Tabulated minimum direct gaps for crystals that contain zirconium

The minimum direct gaps of 10 crystals that contain zirconium were calculated with HSE06@PBE by means of GPAW. The values are reported in the table below. All calculations were performed on structures that had been relaxed with PBEsol beforehand. It should be borne in mind that the mean atomic mass is determined by the chemical formula alone and was not calculated.

```
crystal           structure  minimum direct gap (eV)  mean atomic mass (u)
ZrHfPb2O6            P4/mmm                     3.51                  78.0
NaZr2BiO6            P4/mmm                     3.93                  51.0
BaZrO3     cubic perovskite                     5.30                  55.3
Zr3SiO8                Amm2                     5.40                  35.8
BaSrZr2O6              Amm2                     5.46                  50.3
Zr2HfO6              I4/mmm                     5.59                  50.8
ZrHfO4                 Cmmm                     5.67                  55.6
ZrSiO4               I4_1/a                     6.58                  30.6
ZrHfC2O8              I-4m2                     6.93                  35.1
ZrSi2O6                C222                     7.01                  27.0
```

Crystals with a larger minimum direct gap tend to have a lower mean atomic mass. Comparison of ZrHfO4 with Zr3SiO8 shows a departure from this pattern. The minimum direct gap of ZrHfO4 is larger (5.67 eV compared with 5.40 eV), whereas its mean atomic mass is higher (55.6 u compared with 35.8 u). A mean minimum direct gap of 6.33 eV is obtained for the 3 crystals that contain silicon, as compared with 5.20 eV for the others.